**Crystals of three elements: minimum direct gaps**

For 16 crystals of three elements, the minimum direct gaps were calculated with MS2, using GPAW 26.7.0, and are given in the following table. The structures used here are those obtained earlier by relaxation with PBE+D3(BJ). The mean atomic mass is determined by the formula alone and requires no calculation.

| crystal | minimum direct gap (eV) | mean atomic mass (u) |
|---|---|---|
| NbBiI8 (C2/m) | 0.4 | 132 |
| WTeSe (P-6m2) | 0.7 | 130 |
| MoTeSe (P-6m2) | 0.6 | 101 |
| WSeS (P-6m2) | 0.9 | 98 |
| WSeS (P6_3mc) | 1.8 | 98 |
| WSeS (R3m) | 1.8 | 98 |
| HfSeS (P2/m) | 0.8 | 97 |
| NbBiBr8 (C2/m) | 0.4 | 94 |
| Ga3Te2Se (C2/m) | 1.0 | 91 |
| Ga2TeSe (P-3m1) | 0.8 | 87 |
| BiSbS3 (R3m) | 0.5 | 85 |
| Ga4TeSe3 (P3m1) | 0.8 | 80 |
| MoSeS (P6_3mc) | 1.6 | 69 |
| Mo2SeS3 (P3m1) | 1.3 | 61 |
| WMoO4 (P-6m2) | 1.4 | 57 |
| Ga4PN3 (Imm2) | 0.4 | 44 |

Within this table, the mean atomic mass and the minimum direct gap show no clear relation. Although the mean atomic mass of WSeS (P6_3mc) (98 u) is close to that of HfSeS (97 u), their minimum direct gap differs markedly: 1.8 eV against 0.8 eV. Of the crystals listed, 3 contain bismuth. Their mean minimum direct gap is 0.4 eV, while that of the others is 1.1 eV.